### Crystals of space group P-1 that contain arsenic and their calculated formation energy and band gap

The formation energy and band gap of the 10 crystals of space group P-1 that contain arsenic in the following table are calculated values, obtained with PBE as implemented in VASP. The mean atomic mass needs no calculation of the crystal and is obtained from the formula alone.

```
crystal,formation energy (eV/atom),mean atomic mass (u),band gap (eV)
Pb4AsTe2Br,-0.4195,154.85,0.34
TiTlAsSe5,-0.5012,90.25,0.80
LaMnFeIr2As12,-0.4870,90.19,0.37
CoCuAs2P2,-0.1488,55.71,0.00
Li2BiAsF12,-2.2678,32.86,2.78
Li3InMo2As2O14,-1.7797,31.88,2.86
Li3ScMo2As2O14,-2.0145,28.70,2.90
SrAs2H4O8,-1.4602,24.63,3.77
CaAs2H4O8,-1.4473,21.46,3.77
MgAs2H4O8,-1.3383,20.41,3.47
```

Taken separately, the 5 crystals that contain oxygen average 3.35 eV in band gap, and the rest average 0.86 eV. The band gap and the mean atomic mass tend to move in opposite directions: where the band gap is larger, the mean atomic mass is mostly lower. This is not without exceptions. TiTlAsSe5, whose band gap of 0.80 eV is larger than that of CoCuAs2P2 (0.00 eV), has a mean atomic mass of 90.25 u, which is higher than the 55.71 u of CoCuAs2P2.

The band gaps obtained with PBE are, as a rule, smaller than those found by measurement.